Computed Young's modulus and elastic constant C12 for crystals of space group Fd-3m

Listed here are 8 crystals of space group Fd-3m with their Young's modulus and elastic constant C12, calculated with MACE-MPA-0+D3(BJ) in MACE.

\begin{tabular}{lrr}
\hline
crystal & Young's modulus (GPa) & C12 (GPa) \\
\hline
Sr2Ta2O7 & 215.1 & 100.6 \\
La2Si2O7 & 267.6 & 143.2 \\
Ba2Ta2O7 & 196.1 & 106.2 \\
Ta2Zn2O7 & 188.8 & 85.1 \\
GeO2 & 83.7 & 91.9 \\
SnO2 & 29.9 & 61.8 \\
CO2 & 397.8 & 232.4 \\
SiO2 & 145.5 & 128.4 \\
\hline
\end{tabular}

The Young's modulus ranges from 29.9 GPa for SnO2 to 397.8 GPa for CO2. The elastic constant C12 and the Young's modulus tend to rise together. SiO2 and Sr2Ta2O7 go against this tendency. The elastic constant C12 of SiO2 is higher (128.4 GPa against 100.6 GPa), yet its Young's modulus is lower (145.5 GPa against 215.1 GPa).